Computed maximum shift of a host atom and outward shift of the neighbours for oxygen vacancies

The table below lists the calculated maximum shift of a host atom and outward shift of the neighbours of 6 oxygen vacancies. All values were obtained with MACE-MPA-0 in MACE 0.3.16.

```
crystal    crystal structure                                                     defect  max. shift of a host atom (Å)  mean outward shift of neighbours (Å)
Ba2HfTiO6               Amm2                 O vacancy (next to 1 Ti), cell of 29 atoms                            0.4                                   0.4
TiNbRu2O8               Cmmm  O vacancy (next to 1 Nb, 1 Ru and 1 Ti), cell of 23 atoms                            0.3                                   0.3
In2O3                   Ia-3                                O vacancy, cell of 39 atoms                            0.2                                   0.1
Mg2ZnHgO4             P4/mmm        O vacancy (next to 2 Hg and 4 Mg), cell of 31 atoms                            0.9                                  -0.1
BPO4                     I-4                                O vacancy, cell of 29 atoms                            0.6                                  -0.2
SrAl2B2O7                R32                  O vacancy (2-fold site), cell of 35 atoms                            0.3                                  -0.3
```

Sorting the crystals by outward shift of the neighbours brings no visible order to their maximum shift of a host atom. The largest maximum shift of a host atom in the table belongs to the O vacancy in Mg2ZnHgO4 (0.9 Å), and the smallest belongs to the O vacancy in In2O3 (0.2 Å).